Table entries give the mean nearest-neighbour distance and band gap for 17 single layers. These values come from r2SCAN+D3(BJ) calculations carried out in the unnamed code.

```
crystal     mean nearest-neighbour distance (Å)  band gap (eV)
PbF4                                       2.04          3.503
AlIn3Se4                                   2.53          2.045
GaInSe2                                    2.51          1.990
Bi4SeS5                                    2.60          1.584
WTeS                                       2.52          1.348
W2MoTe3S3                                  2.52          1.218
Bi2Te3                                     3.09          1.173
Sb2Te3                                     3.02          0.946
Sb4Te3Se2S                                 2.87          0.842
As2Te3                                     2.69          0.674
ZrTe5                                      2.89          0.000
NbPt2Se3S3                                 2.46          0.000
Ca2CuBr2O2                                 2.38          0.000
CuSnO2                                     2.00          0.000
TaWMoS6                                    2.41          0.000
NbSnSeS3                                   2.48          0.000
LaNdTe6                                    3.17          0.000
```

The band gap does not follow the mean nearest-neighbour distance in any evident way. With mean nearest-neighbour distances of 2.51 Å and 2.48 Å, GaInSe2 and NbSnSeS3 are close in mean nearest-neighbour distance. In band gap they are far apart, at 1.990 eV and 0.000 eV.